On the mean nearest-neighbour distance and density of crystals of space group P4/mmm that contain oxygen

Calculations with MACE-MPA-0 in MACE gave the mean nearest-neighbour distance and density of 16 crystals of space group P4/mmm that contain oxygen, which are collected in the table below. The mean atomic mass given in the table was not a result of the calculations but followed from the chemical formula.

```
crystal     mean atomic mass (u)  mean nearest-neighbour distance (Å)  density (g/cm³)
Ca2SeO                      43.8                               2.7512             3.48
GdBi2IO4                    95.8                               2.4598             8.33
EuBi2BrO4                   89.2                               2.4432             8.04
CaZrSO2                     39.1                               2.3414             3.66
CaCd2PbO4                   67.0                               2.3159             7.13
Cs2ScTa2O8                  61.6                               2.2859             5.88
BaSrZr2O6                   50.3                               2.2792             5.54
Ba2NbSnO6                   58.2                               2.2515             6.55
Ba2MoPbO6                   67.4                               2.2454             7.00
ZrSn2Pb3O9                  72.9                               2.2366             8.47
BaSc2SnO6                   44.2                               2.2147             5.19
Ba2HfVO6                    60.0                               2.1900             7.20
Ba2CuHgO4                   75.3                               2.1801             6.58
Mg2ZrHfO6                   41.4                               2.1675             4.99
CaCoO2                      32.8                               2.1030             4.42
LuAlBi2O6                   71.6                               2.1015             9.05
```

The table showed a tendency for the density to be higher in crystals where the mean atomic mass was higher. Compared with LuAlBi2O6, EuBi2BrO4 had a higher mean atomic mass, 89.2 u against 71.6 u, and yet a lower density, 8.04 g/cm³ against 9.05 g/cm³, contrary to the tendency. Although the atoms of EuBi2BrO4 were heavier on average, EuBi2BrO4 was less dense than LuAlBi2O6. This was because each atom occupied more volume, 18.4 Å³ compared with 13.1 Å³. The density ranged from 3.48 g/cm³ for Ca2SeO to 9.05 g/cm³ for LuAlBi2O6.